Computed band gaps for a set of crystals that contain oxygen

For 10 crystals that contain oxygen, the band gaps listed here were obtained from calculations with r2SCAN, carried out in VASP 6.6.1. Structural relaxation preceded these calculations and was carried out with PBE. The mean atomic mass given in the table is determined by the composition alone and does not derive from the calculations.

```
crystal           band gap (eV)  mean atomic mass (u)
ZrHf3O8 (Pmm2)            4.960                 62.89
Y2TaSbO8 (P2)             3.910                 50.71
W3SO12 (Pmmm)             0.000                 48.47
ZrTiSn2O6 (P4mm)          1.910                 47.25
HfTiGe2O6 (Pmm2)          1.894                 46.76
ZrHfTi2O8 (C222)          2.593                 41.12
NiO (R-3m)                2.298                 37.35
VRuO4 (P-42_1m)           0.000                 36.00
MgCuO2 (P-6m2)            0.000                 29.96
LiNiO2 (R-3m)             0.000                 24.41
```

Crystals with a higher mean atomic mass tend, on the whole, to have a larger band gap as well. Compare W3SO12 and NiO: the mean atomic mass is higher for W3SO12 (48.47 u against 37.35 u), whereas the band gap of W3SO12 is smaller (0.000 eV against 2.298 eV). This does not follow the tendency. The 3 crystals that contain zirconium have a mean band gap of 3.154 eV, while the remaining crystals have a mean of 1.157 eV.